We calculated the band gaps of 10 crystals of space group P-3m1 that contain indium with WC, using FLEUR, and collected the results in the table below. The geometries come from an earlier relaxation with PBE. The mean atomic mass in the table comes straight from the formula, not from the calculations.

| crystal | mean atomic mass (u) | band gap (eV) |
|---|---|---|
| ScAl2InO6 | 31 | 2.702 |
| Sc2GaInO6 | 37 | 1.914 |
| AlGa2InO6 | 38 | 1.911 |
| Sc2InN3 | 41 | 0.986 |
| AlInCu2O4 | 42 | 0.595 |
| AlInCu2S4 | 50 | 1.082 |
| In2O3 | 56 | 0.463 |
| Nb2InAsS4 | 63 | 0.000 |
| AlInCu2Se4 | 73 | 0.399 |
| Lu2ScIn9 | 119 | 0.000 |

There is a tendency for a higher mean atomic mass to come with a smaller band gap, with some exceptions. For AlInCu2S4 against Sc2InN3 it works the other way: the higher mean atomic mass belongs to AlInCu2S4 (50 u against 41 u), but the band gap of AlInCu2S4 is larger (1.082 eV against 0.986 eV). The series AlInCu2O4 0.595 eV, AlInCu2S4 1.082 eV, AlInCu2Se4 0.399 eV differs in one element only, taken further down the same group each time. The band gap goes up at some steps and down at others.

As usual with WC, the calculated band gaps tend to fall below the measured values. One limit to keep in mind: calculations of this kind do not show whether a crystal can be made, and some of these exist only on paper.